We calculated the band gaps of 8 crystals of space group P4/nmm at the r2SCAN level with Quantum ESPRESSO. The values are listed in the table below. The atomic positions and cell parameters used were those obtained from a previous PBE relaxation. The mean atomic mass listed in the table is not a calculated quantity but follows directly from the chemical formula.

| crystal | band gap (eV) | mean atomic mass (u) |
|---|---|---|
| TiAg | 0.00 | 78 |
| NbCr2WN2 | 0.00 | 68 |
| WO3 | 0.56 | 58 |
| SrHBr | 4.35 | 56 |
| LaClO | 4.97 | 63 |
| BaClF | 6.00 | 64 |
| CaClF | 6.41 | 32 |
| SrClF | 6.59 | 47 |

The values CaClF 6.41 eV, SrClF 6.59 eV, BaClF 6.00 eV show that the band gap changes non-monotonically as the varying element descends its group. On the whole, the band gap tends to be smaller where the mean atomic mass is higher. BaClF and WO3 depart from this trend: BaClF has the higher mean atomic mass (64 u against 58 u), yet its band gap is larger (6.00 eV against 0.56 eV). Averaged over the 4 crystals that contain chlorine, the band gap is 5.99 eV. For the other crystals the average is 1.23 eV.